### Surface energy and mean nearest-neighbour distance for a set of films with (100) faces

For 12 films with (100) faces, the surface energy and mean nearest-neighbour distance below were computed with MACE-MPA-0 using MACE.

| crystal | crystal structure | film | surface energy (J/m²) | mean nearest-neighbour distance (Å) |
|---|---|---|---|---|
| SiO2(100) | I4_1/amd | 5.3 Å | 1.0 | 1.693 |
| AlGaO3(100) | C2/m | 11.9 Å | 0.4 | 1.822 |
| HfTiO4(100) | C2/m | 5.0 Å | 1.1 | 1.981 |
| HfO2(100) | C2/m | 18.9 Å | 1.6 | 1.995 |
| SnO2(100) | rutile | 4.8 Å | 1.1 | 2.039 |
| NiSi(100) | Pnma | 10.2 Å | 2.0 | 2.290 |
| ZrTiSi2(100) | Pmn2_1 | 5.5 Å | 1.9 | 2.509 |
| ZnHg2Te3(100) | Imm2 | 9.1 Å | 0.1 | 2.711 |
| WMo(100) | C2/m | 13.3 Å | 3.0 | 2.712 |
| Pd3Pt2(100) | C2/m | 8.1 Å | 1.7 | 2.727 |
| Al2Cd(100) | Immm | 7.2 Å | 0.7 | 2.795 |
| AgAu5(100) | C2/m | 14.3 Å | 0.6 | 2.931 |

The surface energy ranges from 0.1 J/m² for ZnHg2Te3(100) to 3.0 J/m² for WMo(100). These data show no clear trend of mean nearest-neighbour distance with surface energy.